Calculated values of minimum direct gaps follow for 6 crystals of space group P4/mmm. Method: PBE. Program: FLEUR MaX-R8.1. Relaxation of the structures was done first, with PBEsol. Unlike the other columns, mean atomic mass follows from the formula alone.

| crystal | mean atomic mass (u) | minimum direct gap (eV) |
|---|---|---|
| Sr2ZrSnO6 | 48.12 | 3.906 |
| NaAgCl2 | 50.44 | 3.439 |
| BaZrSeO2 | 67.90 | 2.004 |
| Ag2ClF | 67.55 | 2.323 |
| BaHf2SnO6 | 70.90 | 3.177 |
| RbLaHf2S6 | 77.37 | 0.786 |

On the whole, the mean atomic mass is lower where the minimum direct gap is larger. BaHf2SnO6 and BaZrSeO2 are an exception. The minimum direct gap of BaHf2SnO6, 3.177 eV, exceeds that of BaZrSeO2, 2.004 eV, yet the mean atomic mass of BaHf2SnO6 is higher: 70.90 u against 67.90 u. Sr2ZrSnO6 has the largest minimum direct gap in the table, at 3.906 eV, and RbLaHf2S6 the smallest, at 0.786 eV.